### Calculated maximum atomic spin moment, electron affinity and ionisation energy for films that contain oxygen

Each row of the table is one of 8 films that contain oxygen, and the columns give the maximum atomic spin moment, electron affinity and ionisation energy. All values come from calculations with HISS, run in the unnamed plane-wave code. The crystal structures had been relaxed with PBEsol before these calculations were made.

```
crystal            crystal structure                     film  max. spin moment of an atom (μB)  electron affinity (eV)  ionisation energy (eV)
GdGaO3(11-20)                      –   7 Å, Ga at the surface                              6.86                    4.15                     8.1
Ba2CuP2S2O6(001)                   –   13 Å, S at the surface                              0.80                    5.55                     7.6
Ba2CuP2O8(001)                     –   13 Å, O at the surface                              0.79                    2.67                     7.4
GdNbO4(101)                   I4_1/a                    9.4 Å                              6.94                    1.06                     6.9
Ba2CuP2Se2O6(001)                  –  13 Å, Se at the surface                              0.79                    6.25                     6.8
GdScO3(11-20)                      –   7 Å, Sc at the surface                              6.89                    1.69                     6.5
Gd2O3(11-20)                   P-3m1                    3.7 Å                              6.88                    1.31                     5.7
LaGdO3(11-20)                      –   7 Å, La at the surface                              6.92                    0.81                     5.0
```

The mean maximum atomic spin moment is 6.90 μB for the 5 crystals that contain gadolinium and 0.79 μB for all the others. Crystals with a larger electron affinity mostly have a smaller maximum atomic spin moment, though not in every case. Compare Ba2CuP2S2O6(001) with Ba2CuP2O8(001). Although Ba2CuP2S2O6(001) has the larger electron affinity (5.55 eV, against 2.67 eV for Ba2CuP2O8(001)), its maximum atomic spin moment of 0.80 μB is larger than the 0.79 μB of Ba2CuP2O8(001).